A comparison of minimum direct gap, ionisation energy and electron affinity across films that contain gallium

Here we consider 13 films that contain gallium and report their minimum direct gap, ionisation energy and electron affinity, which were calculated at the revPBE level with GPAW 26.7.0. Before these calculations, the crystal structures had been relaxed with PBE.

```
crystal            crystal structure                    film  minimum direct gap (eV)  ionisation energy (eV)  electron affinity (eV)
GaInP2(11-20)                   P3m1                   6.1 Å                     1.45                     5.5                    4.27
GaPSe4(100)                      I-4                   9.0 Å                     1.43                     5.4                    4.15
Al4GaAs2P3(100)                 Imm2                   7.9 Å                     1.41                     5.5                    4.08
AlGaAsN(11-20)                   R3m                   5.3 Å                     0.57                     4.6                    4.07
Al2GaAs3(100)                      –  8 Å, As at the surface                     1.61                     5.2                    3.99
Al4Ga2Sb3As3(100)                  –  8 Å, Sb at the surface                     0.96                     4.6                    3.93
GaInSbAs(11-20)                 P3m1                   8.7 Å                     1.00                     4.8                    3.82
GaInAsP(11-20)                   R3m                   8.3 Å                     1.28                     5.1                    3.79
GaAlSb2(11-20)                   R3m                  11.0 Å                     0.70                     4.4                    3.78
AlGaSbP(11-20)                  P3m1                   8.3 Å                     1.25                     5.0                    3.75
Ga3As2P(100)                    Imm2                   8.0 Å                     1.42                     5.0                    3.71
GaP(10-10)                  wurtzite                  13.5 Å                     1.64                     5.1                    3.65
AlGa4P5(100)                    Imm2                   3.9 Å                     2.09                     5.7                    3.56
```

In most cases, a crystal with a higher ionisation energy than another also has a larger minimum direct gap. Among the departures from this tendency is Al4GaAs2P3(100). Its ionisation energy of 5.5 eV exceeds the 5.1 eV of GaP(10-10), whereas its minimum direct gap (1.41 eV) is smaller than the 1.64 eV found for GaP(10-10).